The following table gathers calculated values of the band gap, mean nearest-neighbour distance and ionisation energy for 10 films that contain sulfur. All of them come from PBEsol calculations carried out in the unnamed code.

```
crystal           crystal structure                    film  band gap (eV)  mean nearest-neighbour distance (Å)  ionisation energy (eV)
Zr5S2O8(101)                      –  15 Å, S at the surface            2.1                                2.163                   7.082
K2SBr2O5(11-20)                   –  12 Å, S at the surface            3.1                                1.946                   6.435
AlAgHg2S4(100)                I-42m                   5.8 Å            2.0                                2.299                   6.314
ZnGa2S4(101)                  I-42m                  18.6 Å            1.9                                2.258                   6.269
CdSbS2Br(010)                  C2/m                   3.9 Å            2.4                                2.514                   6.269
Sn2S3(010)                     Pnma                   3.8 Å            2.1                                2.439                   5.921
GaInS2(100)                  Pmn2_1                   7.5 Å            1.4                                2.334                   5.908
Mg2InCuS4(100)                I-42m                  14.0 Å            1.1                                2.359                   5.015
AgSbS(100)                     Pnma                   6.2 Å            0.4                                2.431                   4.792
K2HfSb2S6(10-10)                P-3                   5.9 Å            0.9                                2.610                   4.462
```

Crystals with a higher ionisation energy mostly show a larger band gap too, even if a few do not follow this pattern. One exception is Zr5S2O8(101): its ionisation energy of 7.082 eV is higher than that of CdSbS2Br(010) (6.269 eV), but its band gap, 2.1 eV, is smaller than the 2.4 eV of CdSbS2Br(010). Averaged over the 3 crystals that contain antimony, the band gap is 1.2 eV, compared with 2.0 eV for the remaining ones.